# Density of states near the Fermi level, band gap and density for a set of crystals that contain strontium

Calculations with optB88-vdW, carried out in VASP, give the density of states near the Fermi level, band gap and density of the 12 crystals that contain strontium listed below.

| crystal | DOS within 0.2 eV of the Fermi level (states/eV per atom) | band gap (eV) | density (g/cm³) |
|---|---|---|---|
| SrMg3 (Fm-3m) | 0.70 | 0.00 | 2.4 |
| Sr2N (R-3m) | 0.34 | 0.00 | 3.6 |
| Sr3GaO (Pm-3m) | 1.01 | 0.00 | 4.3 |
| SrCd2S3 (Cmmm) | 0.14 | 0.00 | 4.4 |
| SrZn2N2 (P2/m) | 0.21 | 0.00 | 5.4 |
| SrZnO2 (P4/mmm) | 0.07 | 0.00 | 5.5 |
| SrCuO2 (P4/mmm) | 0.19 | 0.00 | 5.7 |
| SrNiO2 (P4/mmm) | 0.64 | 0.00 | 5.7 |
| Sr2MnCoO6 (Fm-3m) | 0.76 | 0.00 | 5.7 |
| SrCuAgGe2 (I-4m2) | 0.33 | 0.00 | 6.6 |
| SrCuPdGe2 (I-4m2) | 0.48 | 0.00 | 6.8 |
| SrCuAuGe2 (I-4m2) | 0.33 | 0.00 | 8.0 |

SrCuAuGe2 has the highest density in the table, 8.0 g/cm³, and SrMg3 the lowest density, 2.4 g/cm³. Comparing density with density of states near the Fermi level across the table reveals no clear pattern.